I calculated the formation energy, band gap and volume per atom of 6 crystals of space group P-6m2 that contain chlorine with LDA in CP2K 2026.2. The results are in the table.

```
crystal    formation energy (eV/atom)  band gap (eV)  volume per atom (Å³)
Mg2PCl                        −0.9557            0.7                 22.54
Zn2PCl                        −0.3450            0.0                 19.31
In3Br2Cl                      −0.8415            0.7                 30.83
Mg2MoN2Cl                     −0.8380            0.0                 12.92
Tl3Br2Cl                      −1.0211            1.5                 32.36
KCdCClO3                      −1.6552            1.4                 15.65
```

As a tendency, a larger band gap goes with a lower formation energy. Tl3Br2Cl and KCdCClO3 go against this. The band gap of Tl3Br2Cl is larger (1.5 eV against 1.4 eV), but its formation energy is higher (−1.0211 eV/atom against −1.6552 eV/atom).

Band gaps from LDA usually fall below the measured values. Volumes from LDA are usually slightly smaller than measured ones, which makes the densities slightly too high.